Calculated distance to the site's neighbours and change in volume per atom for bismuth-doped crystals that contain selenium

Calculations with PET-MAD-S 1.6+D3(BJ) in UPET give the distance to the site's neighbours and change in volume per atom of the 12 bismuth-doped crystals that contain selenium shown in the table.

| crystal | crystal structure | defect | mean distance to neighbours (Å) | change in volume (%) |
|---|---|---|---|---|
| ZrHfSeS3 | P3m1 | Bi-doped, cell of 24 atoms | 3.090 | 0.68 |
| Zr2HfSe4S2 | P3m1 | Bi-doped, cell of 36 atoms | 3.080 | 0.76 |
| Mo4Se3S5 | P3m1 | Bi-doped, cell of 36 atoms | 2.863 | 1.46 |
| Mo4Te3Se2S3 | Cm | Bi-doped, cell of 24 atoms | 2.860 | 0.00 |
| CdSe | wurtzite | Bi-doped, cell of 36 atoms | 2.823 | 1.68 |
| Sn3Se4S2 | P3m1 | Bi-doped, cell of 36 atoms | 2.783 | 0.63 |
| Zr2TiSe3S3 | P3m1 | Bi-doped, cell of 36 atoms | 2.754 | 1.45 |
| CdHgSeS | R3m | Bi-doped, −3% biaxial strain in the (0001) plane, cell of 28 atoms | 2.727 | 1.86 |
| GaTlTeSe | R3m | Bi-doped, cell of 28 atoms | 2.696 | 0.21 |
| ZrSe3 | P2_1/m | Bi-doped, cell of 32 atoms | 2.680 | −0.19 |
| Ga2TeSe | R3m | Bi-doped, −1% biaxial strain in the (0001) plane, cell of 28 atoms | 2.653 | 0.18 |
| ZnSe | I-4m2 | Bi-doped, −1% biaxial strain in the (001) plane, cell of 32 atoms | 2.585 | 1.64 |

The change in volume per atom is largest for Bi-doped CdHgSeS and smallest for Bi-doped ZrSe3, at 1.86 % and −0.19 % respectively. No clear trend connects the change in volume per atom with the distance to the site's neighbours for these crystals. For the 3 entries that contain tellurium, the change in volume per atom averages 0.13 %. For all other entries it averages 1.11 %.